Computed density and formation energy of crystals of three elements

This log entry collects the density and formation energy of 18 crystals of three elements, calculated at the HSE06 level in the unnamed code. The mean atomic mass is not a calculated result but follows directly from the formula.

<table>
<tr><th>crystal</th><th>density (g/cm³)</th><th>formation energy (eV/atom)</th><th>mean atomic mass (u)</th></tr>
<tr><td>Nb2Fe3Mo (R-3m)</td><td>9.28</td><td>0.73</td><td>74.9</td></tr>
<tr><td>CuAuSn (R-3m)</td><td>10.87</td><td>-0.01</td><td>126.4</td></tr>
<tr><td>Ni2CuSn (Pmmm)</td><td>9.52</td><td>-0.11</td><td>74.9</td></tr>
<tr><td>WMoSe6 (P4/n)</td><td>5.03</td><td>-0.17</td><td>94.2</td></tr>
<tr><td>NbW2Si6 (C222)</td><td>8.52</td><td>-0.41</td><td>69.9</td></tr>
<tr><td>TiNbAl2 (P4/mmm)</td><td>4.96</td><td>-0.43</td><td>48.7</td></tr>
<tr><td>Ta2Pd5Ir5 (P2/c)</td><td>17.35</td><td>-0.43</td><td>154.6</td></tr>
<tr><td>TiMoSi4 (C2/m)</td><td>5.22</td><td>-0.47</td><td>42.7</td></tr>
<tr><td>Ta3MoSi2 (Fmm2)</td><td>12.35</td><td>-0.57</td><td>115.8</td></tr>
<tr><td>Ti3NbGe2 (I4mm)</td><td>6.56</td><td>-0.61</td><td>63.6</td></tr>
<tr><td>AlAuS2 (P3m1)</td><td>6.59</td><td>-0.66</td><td>72.0</td></tr>
<tr><td>Nb2NiSi2 (Immm)</td><td>7.13</td><td>-0.83</td><td>60.1</td></tr>
<tr><td>HfV3N4 (I4/mmm)</td><td>8.60</td><td>-1.13</td><td>48.4</td></tr>
<tr><td>Hf3InN4 (Pm-3m)</td><td>12.30</td><td>-1.13</td><td>88.3</td></tr>
<tr><td>Hf4C3O (R-3m)</td><td>12.83</td><td>-1.45</td><td>95.7</td></tr>
<tr><td>Hf3TiN4 (Pmmm)</td><td>11.98</td><td>-1.76</td><td>79.9</td></tr>
<tr><td>AlAgO2 (R-3m)</td><td>6.28</td><td>-2.03</td><td>41.7</td></tr>
<tr><td>Ti3Pb2O8 (C2/m)</td><td>6.18</td><td>-2.57</td><td>52.8</td></tr>
</table>

At the top of the range sits Ta2Pd5Ir5, with a density of 17.35 g/cm³. TiNbAl2 is at the bottom with 4.96 g/cm³. Crystals with a higher mean atomic mass tend to have a higher density as well, though not in every case.

An exception is WMoSe6 against HfV3N4. Its mean atomic mass is higher (94.2 u against 48.4 u), yet its density is lower (5.03 g/cm³ against 8.60 g/cm³). Although the atoms of WMoSe6 are heavier than those of HfV3N4, WMoSe6 is the less dense of the two. Its volume per atom of 31.12 Å³ against 9.35 Å³ accounts for this. Among the 3 crystals that contain aluminium, the mean density comes to 5.94 g/cm³, while the others have a mean of 9.58 g/cm³. With almost equal mean atomic mass, 94.2 u for WMoSe6 and 95.7 u for Hf4C3O, the two still end up far apart in density, at 5.03 g/cm³ and 12.83 g/cm³.